Crystals that contain germanium: density, formation energy and volume per atom

The values below are calculated, not measured. They give the density, formation energy and volume per atom of 10 crystals that contain germanium, from PET-OMat-S runs in UPET.

\begin{tabular}{lrrrr}
\hline
crystal & structure & density (g/cm³) & formation energy (eV/atom) & volume per atom (Å³) \\
\hline
Pt3RuSiGe3 & Pm & 12.08 & -0.485 & 16.02 \\
Ag4SiGeS6 & P1 & 4.50 & -0.302 & 22.28 \\
Si5GeSn2 & Cm & 3.86 & 0.127 & 24.23 \\
Pt8Si3Ge & Pm & 15.56 & -0.557 & 15.28 \\
Ni3PtSiGe & P3m1 & 10.59 & -0.392 & 12.33 \\
Ti2SiGe & Pmc2\_1 & 5.24 & -0.668 & 15.56 \\
Mg3HgGe2Se8 & C2 & 4.57 & -0.651 & 27.28 \\
SiGeSn2S8 & C2 & 3.05 & -0.373 & 27.00 \\
Si6GeC & Cm & 2.92 & 0.163 & 18.01 \\
ZrWGe2 & Immm & 9.85 & -0.063 & 17.72 \\
\hline
\end{tabular}

Crystals with a larger volume per atom mostly have a lower density. There are exceptions. Si6GeC and Mg3HgGe2Se8 are a counterexample. With 27.28 Å³ against 18.01 Å³, Mg3HgGe2Se8 has the larger volume per atom. But its density is higher: 4.57 g/cm³, against 2.92 g/cm³ for Si6GeC. Compared with Si6GeC, the crystal Mg3HgGe2Se8 gives each atom more room. It is still denser. The whole reason lies in the mean atomic mass, which is 75.04 u for Mg3HgGe2Se8 and only 31.64 u for Si6GeC. Density is that mass divided by the volume per atom.